**Calculated band gaps of crystals that contain yttrium**

Below are the band gaps of 10 crystals that contain yttrium. They were calculated, not measured. The method was G0W0@PBE, and the program was VASP. The geometries come from a prior relaxation with PBEsol. The mean atomic mass depends only on the formula. It is not an output of the calculations.

```
crystal   structure  mean atomic mass (u)  band gap (eV)
YAuO2      P6_3/mmc                    79           3.70
Na2YTe2F       Cmmm                    68           1.91
YInN2         P-4m2                    58           1.27
YTaO4          P2/c                    56           5.72
LaYGa2O6     P4/mmm                    46           4.34
YGaCu2O4      P-3m1                    44           1.75
YSc2InN4       Pmm2                    44           1.47
Y2ScGaN4       P2/m                    44           1.06
RbYTiO4        I4mm                    41           4.50
YVO4         I4_1/a                    34           4.70
```

YTaO4 has the largest band gap of the table, 5.72 eV. Y2ScGaN4 has the smallest, 1.06 eV. Sorting the crystals by mean atomic mass does not put them in any clear order of band gap. Taken together, the 6 crystals that contain oxygen average 4.12 eV in band gap. The remaining crystals average 1.43 eV.